Mean nearest-neighbour distance and band gap for a set of crystals of space group R3m that contain arsenic

Listed below are 8 crystals of space group R3m that contain arsenic with their mean nearest-neighbour distance and band gap. These are calculated values, obtained with MS2 in VASP.

```
crystal   mean nearest-neighbour distance (Å)  band gap (eV)
AlInAs2                                  2.50           0.99
GaInAsN                                  2.24           0.00
Ga2AsP                                   2.38           1.50
AlGaAsN                                  2.06           0.00
Tl3AsSe3                                 2.73           0.63
Al2AsP                                   2.39           1.73
In2AsP                                   2.58           0.41
In2SbAs                                  2.69           0.00
```

Across these crystals, the mean nearest-neighbour distance and the band gap vary without any clear relation to each other. The largest mean nearest-neighbour distance belongs to Tl3AsSe3 (2.73 Å), and the smallest mean nearest-neighbour distance to AlGaAsN (2.06 Å). The series Al2AsP 2.39 Å, Ga2AsP 2.38 Å, In2AsP 2.58 Å varies a single element down its group, but the mean nearest-neighbour distance rises at some steps and falls at others.